The table lists the formation energy and elastic constant C44 of 9 crystals with the half-Heusler structure that contain silicon, as calculated with SevenNet-l3i5 in SevenNet 0.13.0.

| crystal | formation energy (eV/atom) | C44 (GPa) |
|---|---|---|
| TiNiSi | -0.791 | 59 |
| HfCoSi | -0.700 | 50 |
| NiPtSi | -0.628 | 34 |
| LiPtSi | -0.590 | 14 |
| VRuSi | -0.476 | 46 |
| TaCoSi | -0.471 | 28 |
| HfRuSi | -0.461 | 12 |
| RuMoSi | -0.293 | 37 |
| NiRuSi | -0.015 | 8 |

Where the formation energy is higher, the elastic constant C44 is mostly lower. This tendency is not followed by RuMoSi and LiPtSi. Although RuMoSi has the higher formation energy (-0.293 eV/atom, compared with -0.590 eV/atom for LiPtSi), its elastic constant C44 of 37 GPa is higher than the 14 GPa of LiPtSi. Of all entries, NiRuSi has the highest formation energy, at -0.015 eV/atom, while TiNiSi has the lowest, at -0.791 eV/atom.